This table shows the density of states near the Fermi level, change in volume per atom and distance to the site's neighbours of 9 point defects in crystals that contain silicon. None of the values is measured: all were calculated in VASP with PBE.

```
crystal,crystal structure,defect,DOS within 0.4 eV of the Fermi level (states/eV per atom),change in volume (%),mean distance to neighbours (Å)
WSiC2,P6_3mc,"N-doped, cell of 32 atoms",0.4,-0.6,2.006
TaSiC2,R3m,"N-doped, cell of 28 atoms",0.4,-0.8,1.991
NiSi,Pmmn,"6.25% Zn, +0.75% biaxial strain in the (001) plane",0.4,0.6,2.559
TiSi2,Cmcm,"12.5% Ga, +1.5% biaxial strain in the (010) plane",0.3,0.8,2.648
PtSi,Pnma,12.5% Ag,0.3,1.5,2.731
Si3C,P-4m2,16.7% Al,0.3,-0.2,2.396
PtIrSi2,P2_1/m,6.25% Ga,0.2,0.5,2.577
Si3GeC6,Cm,8.33% Ga,0.1,0.4,2.123
Si2Ge5Sn,R3m,12.5% Sb,0.1,2.5,2.736
```

The distance to the site's neighbours ranges from 1.991 Å for N-doped TaSiC2 to 2.736 Å for Si2Ge5Sn with 12.5% Sb. If we compare the distance to the site's neighbours with the change in volume per atom, we see a general tendency for a larger distance to the site's neighbours to come with a larger change in volume per atom. Si3C with 16.7% Al and Si3GeC6 with 8.33% Ga are one example that goes against this tendency. Si3C with 16.7% Al has the larger distance to the site's neighbours (2.396 Å against 2.123 Å), but its change in volume per atom is smaller: -0.2 % against 0.4 %. The mean distance to the site's neighbours is 2.129 Å for the 4 crystals that contain carbon, and 2.650 Å for those that do not.